### Films with (11-20) faces: ionisation energy, electron affinity and band gap

Each row gives one of 9 films with (11-20) faces. The columns hold the ionisation energy, electron affinity and band gap, as calculated with HSEsol in the unnamed code. PBE was used for the preceding structure relaxation.

\begin{tabular}{lrrrrr}
\hline
crystal & crystal structure & film & ionisation energy (eV) & electron affinity (eV) & band gap (eV) \\
\hline
CsKPtBr3Cl3(11-20) & R3m & 3.7 Å & 7.42 & 4.23 & 3.187 \\
MgZn2O3(11-20) & P3m1 & 9.8 Å & 6.75 & 3.62 & 3.124 \\
ZnAlInO4(11-20) & R3m & 8.2 Å & 7.10 & 3.99 & 3.103 \\
AlInO3(11-20) & R3m & 6.6 Å & 7.57 & 4.57 & 3.001 \\
Si3Sn(11-20) & R3m & 6.1 Å, H-capped & 5.22 & 3.20 & 2.028 \\
CdHgTeSe(11-20) & P3m1 & 9.1 Å & 5.90 & 4.15 & 1.748 \\
LiGaTe2(11-20) & – & 11 Å, Te at the surface & 5.76 & 4.40 & 1.354 \\
Ga3SbAs2(11-20) & P3m1 & 10.4 Å & 5.18 & 3.94 & 1.237 \\
AlIn4Sb3As2(11-20) & R3m & 6.8 Å & 5.16 & 4.37 & 0.793 \\
\hline
\end{tabular}

Of all entries, CsKPtBr3Cl3(11-20) shows the largest band gap (3.187 eV). The smallest band gap belongs to AlIn4Sb3As2(11-20) (0.793 eV). Where the band gap is larger, the ionisation energy is mostly higher too. MgZn2O3(11-20) has a larger band gap than AlInO3(11-20), at 3.124 eV against 3.001 eV. Yet its ionisation energy is lower, at 6.75 eV against 7.57 eV. Split the table into the 3 crystals that contain oxygen and the rest. The mean band gap is 3.076 eV for the first group and 1.724 eV for the second.